Data set of crystals of two elements: band gaps

The band gaps listed here for 13 crystals of two elements are calculated values. We obtained them with RPBE in Quantum ESPRESSO. Before these calculations, all structures had been relaxed with PBEsol. Unlike the other columns, the mean atomic mass does not come from the calculations but from the formula of each crystal.

| crystal | mean atomic mass (u) | band gap (eV) |
|---|---|---|
| PdPb2 (I4/mcm) | 174 | 0.0 |
| WSe3 (P4/mbm) | 105 | 0.3 |
| ZrZn2 (cubic Laves) | 74 | 0.0 |
| LaC2 (I4/mmm) | 54 | 0.0 |
| ZnS (P6_3mc) | 49 | 2.4 |
| NiP (Pbca) | 45 | 0.0 |
| ZrO2 (P2_1/c) | 41 | 3.7 |
| Ga2O3 (Pbcn) | 37 | 2.7 |
| Mn5O8 (C2/m) | 31 | 0.0 |
| Sc2O3 (Pbcn) | 28 | 3.7 |
| TiO2 (P3_121) | 27 | 3.5 |
| SiO2 (P6_222) | 20 | 5.9 |
| SiO2 (P4_12_12) | 20 | 5.8 |

The mean band gap is 3.6 eV among the 7 crystals that contain oxygen and 0.4 eV among the others. As a rule, the band gap is smaller where the mean atomic mass is higher. This is a tendency, not a strict law. ZnS and Mn5O8 are an example where the tendency fails: the mean atomic mass of ZnS is higher (49 u against 31 u), and still its band gap, 2.4 eV, is larger than the 0.0 eV found for Mn5O8. Band gaps calculated with RPBE are usually smaller than measured ones.